This table gives calculated maximum gap near the Fermi level and maximum atomic spin moment of 12 point defects in crystals that contain oxygen. The calculations were done with AM05 in VASP 6.6.1. Structure relaxation had been done beforehand with PBE.

```
crystal    crystal structure                                            defect  max. gap near the Fermi level (eV)  max. spin moment of an atom (μB)
CaWO4                 I4_1/a                  H interstitial, cell of 25 atoms                                 3.4                             0.753
Al2O3                   R-3c                        Zr-doped, cell of 40 atoms                                 5.4                             0.666
Zr3HfO8                 Amm2                        Ta-doped, cell of 24 atoms                                 3.8                             0.589
ScBO3                   R-3c                                           16.7% N                                 2.4                             0.527
ZrO2                    Ccce  12.5% N, −3.6% biaxial strain in the (110) plane                                 2.4                             0.433
ZrCd2O4               spinel                         N-doped, cell of 28 atoms                                 1.4                             0.416
MgGeO3                   R-3                        Ag-doped, cell of 40 atoms                                 2.1                             0.411
TiO2                P4_2/mnm                        Ag-doped, cell of 48 atoms                                 1.1                             0.305
InCuO2                  R-3m                      In vacancy, cell of 27 atoms                                 0.9                             0.258
Sc2P3H3O9             P6_3/m                       H vacancy, cell of 33 atoms                                 1.8                             0.251
BaTiO3                   R3m                      Ba vacancy, cell of 34 atoms                                 2.5                             0.121
WMoO6                   P4mm         O vacancy (next to 1 W), cell of 31 atoms                                 0.3                             0.005
```

Maximum atomic spin moment and maximum gap near the Fermi level mostly change together, with larger maximum atomic spin moments going along with larger maximum gaps near the Fermi level. Compare N-doped ZrCd2O4 and the Ba vacancy in BaTiO3. With 0.416 μB, the maximum atomic spin moment of N-doped ZrCd2O4 is larger than the 0.121 μB of the Ba vacancy in BaTiO3, yet its maximum gap near the Fermi level, 1.4 eV, is smaller than 2.5 eV. The largest maximum gap near the Fermi level belongs to Zr-doped Al2O3 with 5.4 eV, the smallest maximum gap near the Fermi level to the O vacancy in WMoO6 with 0.3 eV.